Listed below are 6 crystals of four elements together with their volume per atom and effective electron mass, as calculated with LDA using GPAW 26.7.0.

```
crystal    structure  volume per atom (Å³)  electron mass (mₑ)
CsMgAgSe2      P-4m2                29.092               0.107
Li2CdSnS4      I-42m                21.400               0.229
K5AuAsP       P6_3mc                30.605               0.261
ZrGeSn2O8       Cmm2                11.259               0.312
Sr2ZrTiO6     P4/mmm                12.603               0.561
KLaTi2O6      P4/mmm                11.489               0.577
```

A crystal with a larger volume per atom usually has a smaller effective electron mass, with some exceptions. The comparison of K5AuAsP with CsMgAgSe2 departs from the trend: the volume per atom is 30.605 Å³ for K5AuAsP and 29.092 Å³ for CsMgAgSe2, but the effective electron mass is 0.261 mₑ and 0.107 mₑ, so K5AuAsP has the larger value.